For 17 films with (100) faces we list here the density of states near the Fermi level and maximum atomic spin moment, which were obtained from calculations with PBEsol, carried out in GPAW 26.7.0.

```
crystal         crystal structure                   film  DOS within 0.2 eV of the Fermi level (states/eV per atom)  max. spin moment of an atom (μB)
SrMnCuAs2(100)              I-4m2                  8.1 Å                                                       0.34                               3.5
FeNi2Pd(100)               I4/mmm                  5.4 Å                                                       1.11                               3.0
MnCoTeC(100)               Pmn2_1                  7.4 Å                                                       0.77                               2.9
Fe2Ni3(100)                  C2/m                  7.2 Å                                                       1.05                               2.8
MgMnGe(100)                P4/nmm                  5.7 Å                                                       0.68                               2.7
FeCo4(100)                   C2/m                  7.1 Å                                                       1.00                               2.6
Fe2As(100)                 P4/nmm                  8.9 Å                                                       0.96                               2.5
MnP(100)                     Pnma                  5.1 Å                                                       0.71                               2.2
Co3Pd(100)                   Imm2                  3.9 Å                                                       1.15                               2.0
Co3Cu(100)                 I4/mmm                  7.0 Å                                                       1.15                               1.8
CoCu(100)                    C2/m                  8.1 Å                                                       0.94                               1.7
NbVO4(100)                   Imm2                  7.9 Å                                                       0.29                               1.6
VO2(100)                 P4_2/mnm                  6.8 Å                                                       0.42                               1.4
TiVSiGe(100)                    –  7 Å, V at the surface                                                       0.77                               1.0
CeCu2Ge2(100)              I4/mmm                  4.1 Å                                                       1.86                               0.7
CaCoNiP2(100)               I-4m2                  3.8 Å                                                       0.72                               0.0
CuSnO2(100)                  I4mm                  3.8 Å                                                       0.22                               0.0
```

Averaged over the 4 crystals that contain manganese, the maximum atomic spin moment comes to 2.8 μB, compared with 1.6 μB for the remainder. If one sets the density of states near the Fermi level against the maximum atomic spin moment, no consistent pattern emerges for these crystals.